**Point defects in crystals that contain barium: defect formation energy and maximum gap near the Fermi level**

Calculations with PBEsol in VASP 6.6.1 provide the defect formation energy and maximum gap near the Fermi level of the 8 point defects in crystals that contain barium shown in the table below.

| crystal | crystal structure | defect | defect formation energy (eV) | max. gap near the Fermi level (eV) |
|---|---|---|---|---|
| BaLiF3 | cubic perovskite | Li interstitial, cell of 41 atoms | 3.57 | 6.57 |
| BaClF | P4/nmm | Ba vacancy, cell of 23 atoms | 11.39 | 5.84 |
| BaIBr | – | I vacancy, sheet, cell of 35 atoms | 3.62 | 3.40 |
| Ba2ZrTiO6 | P4mm | O interstitial, cell of 31 atoms | 1.23 | 2.48 |
| Ba2SiO4 | Pnma | O vacancy (site 1 of 3), cell of 27 atoms | 5.79 | 2.22 |
| Ba2ZnWO6 | Fm-3m | W-on-Zn antisite, cell of 40 atoms | 1.00 | 1.84 |
| BaS | rock salt | Cu interstitial, cell of 33 atoms | 1.80 | 1.55 |
| BaLi3GaTe4 | P-43m | Te vacancy, cell of 35 atoms | 0.94 | 0.84 |

The defect formation energy and the maximum gap near the Fermi level rise together in most cases, though not in every pair of crystals. One departure concerns the O vacancy in Ba2SiO4 and the Li interstitial in BaLiF3. With a defect formation energy of 5.79 eV, the O vacancy in Ba2SiO4 exceeds the Li interstitial in BaLiF3 (3.57 eV), while its maximum gap near the Fermi level, at 2.22 eV, is smaller than that of the Li interstitial in BaLiF3, at 6.57 eV.